This table collects our r2SCAN results for the distance to the site's neighbours, change in volume per atom and density of states near the Fermi level of 7 point defects in crystals that contain niobium. We run all calculations in the unnamed plane-wave code.

| crystal | crystal structure | defect | mean distance to neighbours (Å) | change in volume (%) | DOS within 0.4 eV of the Fermi level (states/eV per atom) |
|---|---|---|---|---|---|
| TaNb4N5 | P-6m2 | Mo-doped, cell of 40 atoms | 2.21 | -0.359 | 0.1 |
| NbN | WC type | 5.56% C, −0.5% biaxial strain in the (0001) plane | 2.23 | -0.069 | 0.2 |
| Nb3Ru | P4/mmm | Sc-doped, cell of 32 atoms | 2.83 | 0.361 | 0.6 |
| TaNb3AsP3 | Cm | Ge-doped, cell of 24 atoms | 2.60 | 0.938 | 0.3 |
| Nb2AlC | P6_3/mmc | Sn-doped, cell of 32 atoms | 3.01 | 0.999 | 0.4 |
| ZrHf2NbN4 | Cmmm | F-doped, cell of 32 atoms | 2.44 | 1.189 | 0.3 |
| Nb2Cr2CN | P4mm | Cl-doped, cell of 24 atoms | 2.38 | 4.205 | 0.5 |

Sc-doped Nb3Ru has the highest density of states near the Fermi level in the table, 0.6 states/eV per atom, and Mo-doped TaNb4N5 has the lowest density of states near the Fermi level, 0.1 states/eV per atom. As a tendency, the table pairs a higher density of states near the Fermi level with a larger distance to the site's neighbours. The tendency does not hold for Cl-doped Nb2Cr2CN and Ge-doped TaNb3AsP3. Although Cl-doped Nb2Cr2CN has the higher density of states near the Fermi level of the two, 0.5 states/eV per atom against 0.3 states/eV per atom, its distance to the site's neighbours of 2.38 Å is smaller than the 2.60 Å of Ge-doped TaNb3AsP3.